**Minimum direct gaps of crystals that contain germanium**

The table below lists the minimum direct gaps of 10 crystals that contain germanium, calculated with HSE06 in PySCF 2.15.1. Prior to these calculations, the structures had been relaxed with PBEsol. Unlike the other columns, the mean atomic mass is derived from the formula alone and not from the calculations.

| crystal | minimum direct gap (eV) | mean atomic mass (u) |
|---|---|---|
| ZrGePb2N4 (Cm) | 2.964 | 79.29 |
| Ge2TeS (Cm) | 0.835 | 76.23 |
| Ge3TeSeS (Cm) | 0.651 | 76.09 |
| ZnGeAs2 (I-42d) | 0.839 | 71.96 |
| CdGe2SnN4 (Cm) | 1.393 | 54.05 |
| HfGeO4 (Cmmm) | 3.148 | 52.52 |
| ZnGe2SnN4 (Cm) | 1.571 | 48.17 |
| GeSnO4 (Cmmm) | 2.451 | 42.56 |
| K2GeSnO4 (C2) | 3.737 | 41.69 |
| ZnGeN2 (R3m) | 0.299 | 41.51 |

For the crystals considered here, the minimum direct gap and the mean atomic mass vary largely independently of each other. Of all crystals listed, K2GeSnO4 shows the largest minimum direct gap (3.737 eV). At the other end of the range stands ZnGeN2, with 0.299 eV.